Calculations with r2SCAN in VASP yield the density of states near the Fermi level and net spin moment per atom of 6 films that contain nickel, which the table collects. The crystal structures had been relaxed beforehand with LDA.

| crystal | crystal structure | film | DOS within 0.2 eV of the Fermi level (states/eV per atom) | net moment per atom (μB) |
|---|---|---|---|---|
| Fe2Ni3(100) | C2/m | 7.1 Å | 0.90 | 1.6 |
| FeCoNi(100) | C2/m | 11.9 Å | 0.84 | 1.7 |
| FeCoNiPt(110) | P4mm | 3.7 Å | 0.83 | 1.6 |
| Ni2CuAg(001) | – | 8 Å, Ag at the surface | 0.80 | 0.2 |
| Fe2CoNi2Pt(100) | – | 12 Å, Pt at the surface | 0.67 | 1.5 |
| Fe2CoNi(110) | P4/mmm | 6.0 Å | 0.64 | 2.1 |

The density of states near the Fermi level does not follow the net spin moment per atom in any recognisable way within this table. Of the crystals in the table, Fe2CoNi(110) has the largest net spin moment per atom, 2.1 μB, and Ni2CuAg(001) the smallest net spin moment per atom, 0.2 μB.